**Crystals of two elements: density and volume per atom**

The density and volume per atom shown here were obtained from RPBE+D4 calculations in GPAW for 11 crystals of two elements. Unlike the other columns, the mean atomic mass did not come from the calculations, since it follows from the formula alone.

| crystal | structure | density (g/cm³) | volume per atom (Å³) | mean atomic mass (u) |
|---|---|---|---|---|
| MgB2 | P6/mmm | 2.75 | 9.23 | 15.3 |
| TaN | rock salt | 15.29 | 10.59 | 97.5 |
| NiSi2 | fluorite | 4.94 | 12.88 | 38.3 |
| KF | rock salt | 2.36 | 20.40 | 29.0 |
| TaSe2 | CdI2 type | 9.01 | 20.82 | 113.0 |
| MoTe2 | P6_3/mmc | 8.35 | 23.28 | 117.0 |
| SbAs | R3m | 6.81 | 23.99 | 98.3 |
| ZrSe2 | CdI2 type | 5.71 | 24.17 | 83.1 |
| CuI | zinc blende | 5.90 | 26.79 | 95.2 |
| InTe | rock salt | 7.17 | 28.06 | 121.2 |
| CdTe | zinc blende | 5.82 | 34.27 | 120.0 |

I found that a higher mean atomic mass usually went together with a higher density. CdTe and TaN went against this. With 120.0 u, CdTe had a higher mean atomic mass than TaN, which had 97.5 u. Even so, the density of CdTe, 5.82 g/cm³, was lower than that of TaN, 15.29 g/cm³. Even with heavier atoms, CdTe ended up less dense than TaN. The reason was the volume per atom, which was 34.27 Å³ for CdTe and only 10.59 Å³ for TaN. TaN and SbAs had almost the same mean atomic mass (97.5 u and 98.3 u), but their density differed clearly, at 15.29 g/cm³ and 6.81 g/cm³.